**Calculated distance to the site's neighbours, maximum gap near the Fermi level and change in volume per atom for point defects in crystals that contain phosphorus**

I calculated the distance to the site's neighbours, maximum gap near the Fermi level and change in volume per atom of 14 point defects in crystals that contain phosphorus with PBEsol in VASP, and the table below lists the results.

| crystal | crystal structure | defect | mean distance to neighbours (Å) | max. gap near the Fermi level (eV) | change in volume (%) |
|---|---|---|---|---|---|
| GaInAsP | Pmm2 | C-doped, cell of 32 atoms | 2.111 | 0.2 | -3.049 |
| Ga3SbAsP | Imm2 | Al-doped, cell of 30 atoms | 2.510 | 0.3 | 0.229 |
| GaIn3AsP3 | Pmm2 | 16.7% Cd | 2.542 | 0.4 | -0.632 |
| Al3Sb2P | Imm2 | 6.67% Si | 2.510 | 0.5 | -0.443 |
| GaInP2 | R3m | Cd-doped, cell of 28 atoms | 2.495 | 0.6 | -0.444 |
| BaCd2P2 | P-3m1 | As-doped, cell of 30 atoms | 2.732 | 0.6 | 0.648 |
| AlGa2As2P | Cm | 25% Cd, −1% biaxial strain in the (001) plane | 2.568 | 0.8 | 1.356 |
| Al2AsP | R3m | Sn-doped, +1.2% biaxial strain in the (0001) plane, cell of 28 atoms | 2.602 | 0.9 | 1.576 |
| B6P5N | Cm | 6.67% S | 1.977 | 1.0 | -0.168 |
| Al3GaP4 | Cc | 12.5% C | 2.007 | 1.2 | -6.215 |
| AlInP2 | P3m1 | S-doped, cell of 36 atoms | 2.531 | 1.2 | 0.184 |
| GaAlP2 | Pm | 25% Zn | 2.349 | 1.2 | -0.697 |
| Al2GaP3 | P3m1 | Si-doped, cell of 24 atoms | 2.289 | 1.3 | -1.063 |
| AlGa2InP4 | I-42m | Cd-doped, cell of 32 atoms | 2.519 | 1.4 | -0.296 |

The largest change in volume per atom here belongs to Sn-doped Al2AsP, at 1.576 %. At the other end is Al3GaP4 with 12.5% C, with -6.215 %. As a rule, a larger change in volume per atom goes with a larger distance to the site's neighbours in this table. An exception I find is B6P5N with 6.67% S, whose change in volume per atom (-0.168 %) is larger than that of GaIn3AsP3 with 16.7% Cd (-0.632 %) while its distance to the site's neighbours (1.977 Å) is smaller than that of GaIn3AsP3 with 16.7% Cd (2.542 Å).